# Films that contain bismuth: electron affinity and ionisation energy

The following table brings together 8 films that contain bismuth, with electron affinity and ionisation energy for each, as calculated with PBE in the program GPAW.

```
crystal               crystal structure                    film  electron affinity (eV)  ionisation energy (eV)
Mg3Bi2(11-20)                     P-3m1                   9.4 Å                   3.992                    4.11
TlBiTe2(10-10)                     R-3m                   7.9 Å                   4.367                    4.47
Bi4AsTe4I(010)                     C2/m                   6.5 Å                   4.790                    4.86
Lu2Sc2BiSb2As(11-20)                  –  9 Å, As at the surface                   3.979                    4.06
Zr2Rh2BiSb(11-20)                   R3m                   4.5 Å                   3.745                    4.05
In3BiP2(100)                          –   7 Å, P at the surface                   4.355                    4.43
BiSb(11-20)                         R3m                   4.5 Å                   4.306                    4.36
TlBiSeS(100)                       C2/m                  22.6 Å                   3.562                    4.19
```

There is a general trend linking the two properties. Crystals whose electron affinity is larger mostly have an ionisation energy that is higher too. Not every crystal follows suit. Although Lu2Sc2BiSb2As(11-20) exceeds TlBiSeS(100) in electron affinity, with 3.979 eV against 3.562 eV, its ionisation energy of 4.06 eV is lower than that of TlBiSeS(100), which is 4.19 eV. The 3 crystals in the table that contain antimony have a mean ionisation energy of 4.16 eV, compared with 4.41 eV for the rest. At one end of the range stands Bi4AsTe4I(010), whose ionisation energy of 4.86 eV is the highest here. At the other end is Zr2Rh2BiSb(11-20), with 4.05 eV.